## Mean nearest-neighbour distance and surface energy computed for films with (110) faces

What follows are calculated mean nearest-neighbour distance and surface energy for 7 films with (110) faces. I did the calculations in VASP at the LDA level.

| crystal | crystal structure | film | mean nearest-neighbour distance (Å) | surface energy (J/m²) |
|---|---|---|---|---|
| SiO2(110) | rutile | 8.8 Å | 1.726 | 1.761 |
| CoOsSb4(110) | P2/m | 5.6 Å | 2.480 | 0.699 |
| GaSb(110) | zinc blende | 6.4 Å | 2.623 | 0.681 |
| Cd2SeS(110) | P4/mmm | 10.9 Å | 2.667 | 0.397 |
| In2Si2O7(110) | C2/m | 10.3 Å | 1.716 | 1.114 |
| CsCl(110) | CsCl type | 14.0 Å | 3.411 | 0.239 |
| Fe2CoNi(110) | Pmmm | 5.9 Å | 2.400 | 2.855 |

I see a general trend: a higher surface energy usually comes with a smaller mean nearest-neighbour distance. Fe2CoNi(110) and In2Si2O7(110) don't fit the trend. Although Fe2CoNi(110) has the higher surface energy (2.855 J/m² versus 1.114 J/m²), its mean nearest-neighbour distance is larger: 2.400 Å against 1.716 Å. I get the highest surface energy for Fe2CoNi(110) (2.855 J/m²) and the lowest surface energy for CsCl(110) (0.239 J/m²).